# Computed mean nearest-neighbour distance and ionisation energy of films with (001) faces

Below are 18 films with (001) faces. Their mean nearest-neighbour distance and ionisation energy come from PBEsol calculations carried out in VASP.

```json
[
  {"crystal": "Ti3Ta2O10(001)", "crystal structure": "–", "film": "7 Å, Ta at the surface", "mean nearest-neighbour distance (Å)": 1.90, "ionisation energy (eV)": 3.67},
  {"crystal": "NaReO4(001)", "crystal structure": "I4_1/a", "film": "5.8 Å", "mean nearest-neighbour distance (Å)": 1.86, "ionisation energy (eV)": 7.98},
  {"crystal": "ZrSiO4(001)", "crystal structure": "–", "film": "8 Å, O at the surface", "mean nearest-neighbour distance (Å)": 1.74, "ionisation energy (eV)": 7.43},
  {"crystal": "SrS(001)", "crystal structure": "rock salt", "film": "14.9 Å", "mean nearest-neighbour distance (Å)": 2.96, "ionisation energy (eV)": 4.57},
  {"crystal": "Al2Ga2SiO8(001)", "crystal structure": "C2/m", "film": "14.9 Å", "mean nearest-neighbour distance (Å)": 1.80, "ionisation energy (eV)": 6.68},
  {"crystal": "PbS(001)", "crystal structure": "rock salt", "film": "11.8 Å", "mean nearest-neighbour distance (Å)": 2.73, "ionisation energy (eV)": 4.44},
  {"crystal": "HfGeO4(001)", "crystal structure": "I4_1/a", "film": "7.8 Å", "mean nearest-neighbour distance (Å)": 1.83, "ionisation energy (eV)": 7.58},
  {"crystal": "Ga2AsP(001)", "crystal structure": "C2/m", "film": "6.7 Å", "mean nearest-neighbour distance (Å)": 2.34, "ionisation energy (eV)": 5.01},
  {"crystal": "Sn2PbTe3(001)", "crystal structure": "–", "film": "10 Å, Sn at the surface", "mean nearest-neighbour distance (Å)": 3.09, "ionisation energy (eV)": 4.33},
  {"crystal": "LiGaO2(001)", "crystal structure": "P4_12_12", "film": "4.8 Å", "mean nearest-neighbour distance (Å)": 1.82, "ionisation energy (eV)": 6.13},
  {"crystal": "ZrTiO4(001)", "crystal structure": "C2/m", "film": "7.2 Å", "mean nearest-neighbour distance (Å)": 1.93, "ionisation energy (eV)": 6.24},
  {"crystal": "HfSnO4(001)", "crystal structure": "P2_1/c", "film": "10.7 Å", "mean nearest-neighbour distance (Å)": 2.01, "ionisation energy (eV)": 6.73},
  {"crystal": "ZrO2(001)", "crystal structure": "P2_1/c", "film": "5.2 Å", "mean nearest-neighbour distance (Å)": 1.99, "ionisation energy (eV)": 7.13},
  {"crystal": "CuP2(001)", "crystal structure": "P2_1/c", "film": "13.7 Å", "mean nearest-neighbour distance (Å)": 2.21, "ionisation energy (eV)": 5.29},
  {"crystal": "AlAs(001)", "crystal structure": "Pa-3", "film": "7.0 Å", "mean nearest-neighbour distance (Å)": 2.42, "ionisation energy (eV)": 5.60},
  {"crystal": "HfTiO4(001)", "crystal structure": "P2/c", "film": "7.6 Å", "mean nearest-neighbour distance (Å)": 1.94, "ionisation energy (eV)": 6.07},
  {"crystal": "RbSO2F(001)", "crystal structure": "P2_1/m", "film": "20.4 Å", "mean nearest-neighbour distance (Å)": 1.83, "ionisation energy (eV)": 6.29},
  {"crystal": "CsSbO2(001)", "crystal structure": "C2/c", "film": "4.7 Å", "mean nearest-neighbour distance (Å)": 2.17, "ionisation energy (eV)": 4.40}
]
```

The ionisation energy ranges from 3.67 eV for Ti3Ta2O10(001) to 7.98 eV for NaReO4(001). A higher ionisation energy tends to go with a smaller mean nearest-neighbour distance in this table.

For AlAs(001) and Ti3Ta2O10(001), the ionisation energy is 5.60 eV and 3.67 eV, and the mean nearest-neighbour distance is 2.42 Å and 1.90 Å. Here the crystal with the higher ionisation energy has the larger mean nearest-neighbour distance, against the tendency. Sn2PbTe3(001) and CsSbO2(001) show that a similar ionisation energy need not mean a similar mean nearest-neighbour distance. The ionisation energies are 4.33 eV and 4.40 eV, the mean nearest-neighbour distances 3.09 Å and 2.17 Å. A mean ionisation energy of 6.36 eV holds for the 12 crystals that contain oxygen, against 4.87 eV for the rest.